Each row is one of 11 crystals of space group P-31m. The columns give the longitudinal speed of sound and minimum optical phonon frequency. These are calculated values (PET-OMat-S, UPET 0.3.1).

| crystal | longitudinal speed of sound (km/s) | min. optical phonon at Γ (cm⁻¹) |
|---|---|---|
| PbAs2O6 | 5.46 | 79 |
| FeCo8Ni3 | 5.60 | 98 |
| Tl2MoO6 | 5.10 | 26 |
| PdAs2O6 | 6.08 | 143 |
| La2MoO6 | 5.82 | -121 |
| CaRh2O6 | 5.49 | 168 |
| CaIr2O6 | 4.57 | 157 |
| CdBi2O6 | 4.18 | 66 |
| Na2VF6 | 4.98 | 51 |
| SrNi2O6 | 5.59 | 123 |
| Mn2Ir7 | 4.89 | 75 |

In this table, minimum optical phonon frequency and longitudinal speed of sound show no clear relation. Check the table for negative frequencies. Each one is an imaginary frequency. When you find one, the structure is not stable in this form.